## Calculated distance to the site's neighbours, change in volume per atom and substitution energy for cadmium-doped crystals that contain carbon

What follows is a table of 10 cadmium-doped crystals that contain carbon. The distance to the site's neighbours, change in volume per atom and substitution energy in it were calculated at the PET-OMat-S level with UPET.

| crystal | crystal structure | defect | mean distance to neighbours (Å) | change in volume (%) | substitution energy (eV) |
|---|---|---|---|---|---|
| CuCSN | P6_3mc | Cd-doped, cell of 32 atoms | 2.150 | 4.02 | 0.295 |
| SiC | zinc blende | Cd-doped, cell of 54 atoms | 2.160 | 1.99 | 5.747 |
| CuBC4N4 | P-43m | Cd-doped, cell of 40 atoms | 2.181 | 4.07 | -0.158 |
| Al2TeC | R3m | Cd-doped, cell of 64 atoms | 2.193 | 0.53 | 1.307 |
| TaC | rock salt | Cd-doped, cell of 54 atoms | 2.338 | 0.91 | 5.164 |
| TiV3Al2C2 | P3m1 | Cd-doped, cell of 32 atoms | 2.889 | 1.44 | 1.204 |
| Ti4AlGeC2 | P-6m2 | Cd-doped, −1.2% biaxial strain in the (0001) plane, cell of 32 atoms | 2.995 | 0.90 | 0.907 |
| Ta2AlC | P6_3/mmc | Cd-doped, cell of 32 atoms | 3.026 | 1.10 | 1.099 |
| Ti2InC | P6_3/mmc | Cd-doped, cell of 32 atoms | 3.101 | 0.03 | 0.480 |
| NaIn2TlC2 | P-6m2 | Cd-doped, cell of 24 atoms | 3.670 | 0.23 | 0.408 |

Of all the entries, Cd-doped CuCSN has the smallest distance to the site's neighbours (2.150 Å), while Cd-doped NaIn2TlC2 has the largest (3.670 Å). As a rough rule, crystals with a larger distance to the site's neighbours here tend to have a smaller change in volume per atom, though not in every case. Cd-doped Ta2AlC and Cd-doped Al2TeC go against the trend. The distance to the site's neighbours is larger for Cd-doped Ta2AlC (3.026 Å versus 2.193 Å), but the change in volume per atom of Cd-doped Ta2AlC (1.10 %) is larger than that of Cd-doped Al2TeC (0.53 %). Averaged over the 3 crystals that contain titanium, the distance to the site's neighbours comes to 2.995 Å, compared with 2.531 Å for the remaining ones.